Listed below are 10 crystals that contain cobalt together with their mean nearest-neighbour distance and density of states near the Fermi level. These values were obtained from r2SCAN calculations in GPAW 26.7.0.

| crystal | mean nearest-neighbour distance (Å) | DOS within 0.2 eV of the Fermi level (states/eV per atom) |
|---|---|---|
| Ti2CoCu (P4/mmm) | 2.583 | 1.234 |
| CoNi2 (CdI2 type) | 2.459 | 0.989 |
| AlCo (P2_13) | 2.361 | 0.876 |
| CoSe (NiAs type) | 2.438 | 0.778 |
| Co3RuSi2Ge2 (Cm) | 2.353 | 0.559 |
| ZrHfCo4Ge4 (Cmmm) | 2.417 | 0.547 |
| La2TiCoO6 (Fm-3m) | 2.103 | 0.466 |
| CoGe2 (fluorite) | 2.425 | 0.431 |
| FeCoNi2B4 (Pm) | 1.944 | 0.395 |
| CoNiGe2 (Pmn2_1) | 2.318 | 0.302 |

The data indicate that mean nearest-neighbour distance and density of states near the Fermi level tend to increase together. A larger mean nearest-neighbour distance is mostly accompanied by a higher density of states near the Fermi level. One exception is CoGe2, compared with Co3RuSi2Ge2. Although the mean nearest-neighbour distance of CoGe2 is larger (2.425 Å against 2.353 Å), its density of states near the Fermi level (0.431 states/eV per atom) is lower than that of Co3RuSi2Ge2 (0.559 states/eV per atom).

Not every crystal considered here is necessarily one that can be made. Calculations of this kind do not decide that, and some of the crystals exist only on paper.